Calculations with PBEsol+D3(BJ) in VASP 6.6.1 provided the ionisation energy and mean nearest-neighbour distance of the 15 single layers collected in the following table.

```
crystal,ionisation energy (eV),mean nearest-neighbour distance (Å)
CaCl2,8.23,2.71
SnS2,6.68,2.56
GeSn3S8,6.52,2.49
SiS2,6.29,2.29
Bi2Se3,5.89,2.87
GeSn2Se6,5.70,2.62
GaInSe2,5.36,2.54
AlGaIn2Se4,5.35,2.54
GaTe,5.33,2.52
Bi2Te3,5.31,3.06
AlInSe2,5.30,2.54
AlSe,5.13,2.45
Tl2O,4.86,2.50
Cs2O,2.03,2.80
Rb2O,1.51,2.71
```

The ionisation energy ranges from 1.51 eV for Rb2O to 8.23 eV for CaCl2. No evident connection between the ionisation energy and the mean nearest-neighbour distance can be discerned in these data. The 3 crystals that contain oxygen have a mean ionisation energy of 2.80 eV, while the remaining crystals have a mean of 5.92 eV. GaTe and Bi2Te3 have nearly the same ionisation energy, 5.33 eV and 5.31 eV, yet their mean nearest-neighbour distances differ clearly, at 2.52 Å and 3.06 Å.